For 12 crystals that contain oxygen, the band gaps come from calculations with HSE06 in the unnamed code. The table collects them. All structures come from an earlier relaxation with PBEsol. The calculations do not give the mean atomic mass. It is derived from the formula of each crystal.

```
crystal              band gap (eV)  mean atomic mass (u)
SiO2 (I4_1/amd)                8.2                 20.03
ScAl2GaO6 (R3)                 6.6                 26.46
Ti3GeO8 (Cmmm)                 3.2                 28.69
Mn2ZnO6 (P-31m)                0.0                 30.14
MnO (P4_2/mmc)                 0.0                 35.47
Sc2Zn2GaInO8 (Cm)              3.5                 38.09
Sr2VO4 (I4/mmm)                0.0                 41.45
K3Ta2NbO9 (P4/mmm)             2.9                 47.74
BaSrZrSnO6 (P4_2/m)            5.8                 53.09
HfSn3O8 (R-3m)                 2.5                 55.22
ZnSn5O6 (Cm)                   1.4                 62.91
Lu2MgHfO6 (R3)                 6.3                 64.87
```

The band gap does not follow the mean atomic mass in any clear way here.